I used VASP with PBE+D3(BJ) to calculate the volume per atom, effective hole mass and density for 16 crystals of space group C2/m. The table gives the values I obtained.

```json
[
  {"crystal": "AlAgCl4", "volume per atom (Å³)": 22.45, "hole mass (mₑ)": 3.06, "density (g/cm³)": 3.410},
  {"crystal": "As2S3", "volume per atom (Å³)": 20.48, "hole mass (mₑ)": 0.41, "density (g/cm³)": 3.990},
  {"crystal": "Ti2Sn3S10", "volume per atom (Å³)": 20.99, "hole mass (mₑ)": 0.60, "density (g/cm³)": 4.074},
  {"crystal": "AlAuCl4", "volume per atom (Å³)": 23.12, "hole mass (mₑ)": 2.77, "density (g/cm³)": 4.378},
  {"crystal": "Zr3Se2S4", "volume per atom (Å³)": 22.70, "hole mass (mₑ)": 0.56, "density (g/cm³)": 4.551},
  {"crystal": "Cd3Bi2S2Cl8", "volume per atom (Å³)": 26.10, "hole mass (mₑ)": 1.77, "density (g/cm³)": 4.677},
  {"crystal": "NbBiBr8", "volume per atom (Å³)": 32.14, "hole mass (mₑ)": 0.53, "density (g/cm³)": 4.863},
  {"crystal": "NbSe2Br2", "volume per atom (Å³)": 25.05, "hole mass (mₑ)": 1.66, "density (g/cm³)": 5.444},
  {"crystal": "ZrHf2S6", "volume per atom (Å³)": 21.60, "hole mass (mₑ)": 0.64, "density (g/cm³)": 5.471},
  {"crystal": "Mo2SeS3", "volume per atom (Å³)": 17.93, "hole mass (mₑ)": 0.78, "density (g/cm³)": 5.667},
  {"crystal": "BiSbS3", "volume per atom (Å³)": 24.04, "hole mass (mₑ)": 1.80, "density (g/cm³)": 5.897},
  {"crystal": "WMoS4", "volume per atom (Å³)": 17.35, "hole mass (mₑ)": 0.68, "density (g/cm³)": 6.510},
  {"crystal": "Bi2Sb4Te3Se6", "volume per atom (Å³)": 28.59, "hole mass (mₑ)": 0.12, "density (g/cm³)": 6.820},
  {"crystal": "HfSeS", "volume per atom (Å³)": 22.94, "hole mass (mₑ)": 0.28, "density (g/cm³)": 6.987},
  {"crystal": "MoTeSe", "volume per atom (Å³)": 22.04, "hole mass (mₑ)": 1.45, "density (g/cm³)": 7.597},
  {"crystal": "W2Se3S", "volume per atom (Å³)": 19.26, "hole mass (mₑ)": 0.81, "density (g/cm³)": 9.148}
]
```

I found the largest effective hole mass for AlAgCl4, at 3.06 mₑ, while the smallest belongs to Bi2Sb4Te3Se6, at 0.12 mₑ. The effective hole mass and the density do not seem to be related in any clear way here.